# Table of formation energy and minimum optical phonon frequency for crystals that contain oxygen

Below are formation energy and minimum optical phonon frequency of 6 crystals that contain oxygen, all computed with rev-vdW-DF2 using VASP 6.6.1.

```
crystal,formation energy (eV/atom),min. optical phonon at Γ (cm⁻¹)
MgSnO3 (R3m),-1.96,36
CdGeO2 (P4mm),-0.97,78
ZnSnO2 (P4mm),-1.27,146
NbBO4 (Cmmm),-2.08,-637
Sb2O3 (Fd-3m),-1.47,56
PbO (Pmn2_1),-1.22,51
```

With -0.97 eV/atom, CdGeO2 tops the table in formation energy. At the bottom is NbBO4, with -2.08 eV/atom. Where the formation energy is higher, the minimum optical phonon frequency is usually higher too. An exception: CdGeO2 has the higher formation energy (-0.97 eV/atom against -1.27 eV/atom for ZnSnO2) but a lower minimum optical phonon frequency (78 cm⁻¹ against 146 cm⁻¹).

Frequencies listed as negative are imaginary. Their presence means the structure is not stable in this form.